Listed below are 6 point defects in crystals that contain sulfur together with their maximum atomic spin moment and maximum gap near the Fermi level, as calculated with LDA using VASP 6.6.1. The crystal structures used in these calculations had previously been relaxed with PBE+D3(BJ).

```
crystal    crystal structure                                                                 defect  max. spin moment of an atom (μB)  max. gap near the Fermi level (eV)
PtSnSe2S2                 Pm                                           Pt vacancy, cell of 23 atoms                              0.00                                0.32
Hf4TiS10                C2/m                              S vacancy (site 2 of 5), cell of 29 atoms                              0.00                                0.57
SnS2               CdI2 type    N-doped, +1.6% biaxial strain in the (0001) plane, cell of 27 atoms                              0.45                                0.64
ZrS2               CdI2 type  S vacancy, −4.5% biaxial strain in the (0001) plane, cell of 26 atoms                              0.00                                0.51
BeGeS3                   R3m                                              B-doped, cell of 35 atoms                              0.14                                0.53
BiSCl                   Pnma                                     S-on-Cl antisite, cell of 24 atoms                              0.36                                1.30
```

- Crystals with a larger maximum gap near the Fermi level tend to have a larger maximum atomic spin moment as well.
- One counterexample is the S vacancy in Hf4TiS10, whose maximum gap near the Fermi level of 0.57 eV is larger than that of B-doped BeGeS3 (0.53 eV). Its maximum atomic spin moment of 0.00 μB is nevertheless smaller than the 0.14 μB found for B-doped BeGeS3.
- Of all entries, the S-on-Cl antisite in BiSCl shows the largest maximum gap near the Fermi level and the Pt vacancy in PtSnSe2S2 the smallest, with values of 1.30 eV and 0.32 eV.